## Crystals of the Cu3Au type compared by longitudinal speed of sound, heat capacity at 300 K and shear modulus

The table below gathers 13 crystals of the Cu3Au type and gives their longitudinal speed of sound, heat capacity at 300 K and shear modulus, all calculated with PBEsol in Quantum ESPRESSO.

\begin{tabular}{lrrr}
\hline
crystal & longitudinal speed of sound (km/s) & isobaric heat capacity at 300 K (J/(K·mol of atoms)) & shear modulus (GPa) \\
\hline
SnPb3 & 2.521 & 26.39 & 12.8 \\
CdAu3 & 3.277 & 26.00 & 23.7 \\
SrCa3 & 3.602 & 25.76 & 7.4 \\
Pt3Sn & 4.234 & 25.30 & 70.3 \\
YPt3 & 4.332 & 25.02 & 87.6 \\
HfIr3 & 5.069 & 24.77 & 169.8 \\
HfRh3 & 5.513 & 24.71 & 126.1 \\
Pd3Sn & 4.834 & 24.69 & 67.8 \\
ScGa3 & 4.726 & 24.69 & 44.0 \\
ScRh3 & 5.788 & 24.62 & 94.1 \\
ZrRh3 & 6.030 & 24.61 & 124.4 \\
TiIr3 & 5.590 & 24.34 & 187.0 \\
NbZn3 & 5.538 & 24.15 & 82.8 \\
\hline
\end{tabular}

As a rule, crystals with a higher longitudinal speed of sound here have a lower heat capacity at 300 K, though the pattern is not without exceptions. Not every crystal follows suit. Although HfIr3 exceeds ScGa3 in longitudinal speed of sound, with 5.069 km/s against 4.726 km/s, its heat capacity at 300 K of 24.77 J/(K·mol of atoms) is higher than that of ScGa3, which is 24.69 J/(K·mol of atoms). The same kind of departure appears for ScRh3 and NbZn3. Here ScRh3 is the crystal with the higher longitudinal speed of sound, at 5.788 km/s rather than 5.538 km/s, but its heat capacity at 300 K, 24.62 J/(K·mol of atoms), is higher than the 24.15 J/(K·mol of atoms) of NbZn3. At one end of the range stands SnPb3, whose heat capacity at 300 K of 26.39 J/(K·mol of atoms) is the highest here. At the other end is NbZn3, with 24.15 J/(K·mol of atoms). Taken as a group, the 3 crystals that contain tin reach an average heat capacity at 300 K of 25.46 J/(K·mol of atoms), whereas the rest average 24.87 J/(K·mol of atoms).